Films that contain selenium: band gap and mean nearest-neighbour distance

The 10 films that contain selenium in this table are compared by band gap and mean nearest-neighbour distance. The calculations used PBEsol and were run in GPAW 26.7.0.

```json
[
  {"crystal": "SnSe(110)", "crystal structure": "rock salt", "film": "10.5 Å", "band gap (eV)": 0.000, "mean nearest-neighbour distance (Å)": 2.8538},
  {"crystal": "RbLiSe(100)", "crystal structure": "P4/nmm", "film": "11.4 Å", "band gap (eV)": 2.059, "mean nearest-neighbour distance (Å)": 2.8047},
  {"crystal": "Na3AlGeSe(010)", "crystal structure": "Ima2", "film": "20.6 Å", "band gap (eV)": 0.443, "mean nearest-neighbour distance (Å)": 2.7510},
  {"crystal": "NbSeBr(001)", "crystal structure": "F-43m", "film": "5.2 Å", "band gap (eV)": 0.000, "mean nearest-neighbour distance (Å)": 2.5600},
  {"crystal": "Ti4ZnAs4Se(001)", "crystal structure": "I4/mmm", "film": "10.1 Å", "band gap (eV)": 0.000, "mean nearest-neighbour distance (Å)": 2.4594},
  {"crystal": "MgCdSeS(11-20)", "crystal structure": "P3m1", "film": "8.3 Å", "band gap (eV)": 2.287, "mean nearest-neighbour distance (Å)": 2.4575},
  {"crystal": "ZnSe(110)", "crystal structure": "zinc blende", "film": "4.0 Å", "band gap (eV)": 2.431, "mean nearest-neighbour distance (Å)": 2.3636},
  {"crystal": "NiSeS(001)", "crystal structure": "P2_1/c", "film": "11.4 Å", "band gap (eV)": 0.000, "mean nearest-neighbour distance (Å)": 2.2711},
  {"crystal": "GaCuSeS(010)", "crystal structure": "Cc", "film": "3.8 Å", "band gap (eV)": 2.023, "mean nearest-neighbour distance (Å)": 2.2551},
  {"crystal": "HfSeO(100)", "crystal structure": "–", "film": "7 Å, Se at the surface", "band gap (eV)": 0.000, "mean nearest-neighbour distance (Å)": 2.1749}
]
```

SnSe(110) has the largest mean nearest-neighbour distance in the table (2.8538 Å). The smallest mean nearest-neighbour distance is found for HfSeO(100) (2.1749 Å). The table shows no clear relation between mean nearest-neighbour distance and band gap. Similar mean nearest-neighbour distances do not imply similar band gaps. NiSeS(001) has a mean nearest-neighbour distance of 2.2711 Å and GaCuSeS(010) one of 2.2551 Å, yet their band gaps are 0.000 eV and 2.023 eV.